# Calculated Debye temperature and lattice parameter a for crystals of space group Fm-3m that contain oxygen

The table lists Debye temperature and lattice parameter a for 11 crystals of space group Fm-3m that contain oxygen, calculated at the PBEsol level with VASP 6.6.1.

```
crystal    elastic Debye temperature (K)  a (Å)
Sr2VAlO6                           703.3   7.58
Sr2NbAlO6                          656.3   7.77
NaLiTa2O6                          592.9   7.88
Ba2NiWO6                           435.7   8.01
Ba2HfTiO6                          535.3   8.11
CsLaTa2O6                          442.2   8.12
Cs2TaNbO6                          549.1   8.20
BaCaHf2O6                          515.4   8.22
Ba2ZrSnO6                          513.4   8.30
Ba2ZrHfO6                          510.2   8.33
Ba6GeSnO2                          231.5  10.70
```

The Debye temperature of Sr2VAlO6, 703.3 K, is the highest Debye temperature listed, while that of Ba6GeSnO2, 231.5 K, is the lowest Debye temperature. Crystals with a higher Debye temperature mostly have a smaller lattice parameter a, though not without exception. The tendency does not hold for BaCaHf2O6 and Ba2NiWO6. With a higher Debye temperature (515.4 K against 435.7 K), BaCaHf2O6 still has a larger lattice parameter a (8.22 Å against 8.01 Å).